### Computed minimum direct gap, minimum optical phonon frequency and elastic constant C11 for crystals that contain rubidium

For 15 crystals that contain rubidium, the minimum direct gap, minimum optical phonon frequency and elastic constant C11 were calculated with PBEsol using GPAW, and the results are collected below.

```
crystal            structure  minimum direct gap (eV)  min. optical phonon at Γ (cm⁻¹)  C11 (GPa)
RbYS2                   R-3m                     2.83                            78.32         91
RbInSe2                 R-3m                     1.27                            64.80         66
RbLuTe2                 R-3m                     1.99                            63.36         58
Rb2ScInSe4             I-42m                     2.25                            61.39         41
Rb2GaInSe4             I-42m                     1.93                            59.64         40
RbAgCl2                P-3m1                     2.49                            54.69         42
RbBiTe2                 R-3m                     1.24                            54.63         50
CsRbSnF6                P3m1                     5.57                            47.32         48
CsRbH2                  R-3m                     2.27                            45.70         22
RbKS                  P4/nmm                     2.18                            43.90         32
Rb4HCl3               P4/mmm                     3.45                            27.72         26
RbBiTe2             P6_3/mmc                     1.28                            22.67         45
Rb2NaInF6              Fm-3m                     5.48                            16.23         81
RbPbBr3     cubic perovskite                     1.35                           −33.45         52
RbKSn2O3                R-3m                     0.89                           −51.91         82
```

- The highest elastic constant C11 in the table belongs to RbYS2 (91 GPa), the lowest elastic constant C11 to CsRbH2 (22 GPa).
- No clear trend connects minimum direct gap with elastic constant C11 in this set.
- CsRbSnF6 and Rb2NaInF6 have nearly the same minimum direct gap, 5.57 eV and 5.48 eV, but their elastic constant C11 differs clearly, 48 GPa against 81 GPa.

The table reports phonon frequencies. Negative values correspond to imaginary frequencies and indicate that the structure cannot remain stable in this form.